The table lists lattice parameter c and mean nearest-neighbour distance for 6 crystals of space group Imma that contain nitrogen. All values were calculated with PBEsol in GPAW 26.7.0.

| crystal | c (Å) | mean nearest-neighbour distance (Å) |
|---|---|---|
| La2AsN | 8.1301 | 2.78 |
| Sc2AlInN4 | 6.2744 | 2.17 |
| LaTiNO2 | 5.5549 | 2.07 |
| Ge2SiN4 | 8.0916 | 1.90 |
| LaVN2F2 | 6.6886 | 1.88 |
| Si2GeN4 | 7.9318 | 1.83 |

At 8.1301 Å, La2AsN has the largest lattice parameter c in the table. At the other end stands LaTiNO2, with 5.5549 Å. No clear link between the lattice parameter c and the mean nearest-neighbour distance appears in these data. Compare La2AsN and Ge2SiN4. Their lattice parameter c is almost equal: 8.1301 Å and 8.0916 Å. Their mean nearest-neighbour distance is not: 2.78 Å and 1.90 Å.